For 9 crystals of three elements, the maximum atomic spin moments were obtained from HSE06 calculations in the unnamed code and are collected in the following table. The structures used here were obtained from a preceding relaxation with PBE. The mean atomic mass was obtained from the formula and not from the calculations.

```
crystal                    max. spin moment of an atom (μB)  mean atomic mass (u)
Rb2NiO2 (I4/mmm)                                      1.413                    52
DyGaO3 (R3c)                                          4.933                    56
Li6MnCl8 (Fm-3m)                                      4.484                    25
MgCoO2 (Cm)                                           2.520                    29
MnSnO3 (R-3)                                          4.211                    44
CrHO2 (Pnma)                                          2.480                    21
K2NiO2 (I4/mmm)                                       1.416                    34
V2Mn2O7 (C2/m)                                        4.068                    29
RuBiO3 (cubic perovskite)                             0.723                    72
```

The largest maximum atomic spin moment in the table is found for DyGaO3 (4.933 μB), and the smallest for RuBiO3 (0.723 μB). When the maximum atomic spin moment is compared with the mean atomic mass, no clear pattern emerges.